For this exercise we take 11 crystals of space group P-1 that contain oxygen and tabulate their lattice parameter b and mean nearest-neighbour distance, values that were calculated with PBE using Quantum ESPRESSO.

```
crystal     b (Å)  mean nearest-neighbour distance (Å)
Hg2B2O5     7.842                               1.5148
Cd2B2O5     6.466                               1.5673
Pb2B2O5     6.689                               1.6066
MnAlO3      4.951                               1.8763
HfSiGeSnO8  5.507                               1.8797
Li2CuW2O8   5.474                               1.8851
Hf2SiSnO8   5.565                               1.9213
Na4SiO4     5.656                               1.9665
Zr2HfTiO8   5.764                               2.0276
MgZnO2      6.065                               2.1319
Sr5Sb3O12   5.999                               2.1512
```

The lattice parameter b is largest for Hg2B2O5, at 7.842 Å, and smallest for MnAlO3, at 4.951 Å. No clear connection between the lattice parameter b and the mean nearest-neighbour distance can be read from these values. For the 3 crystals that contain boron, the lattice parameter b averages 6.999 Å, whereas the remaining crystals have a mean of 5.623 Å.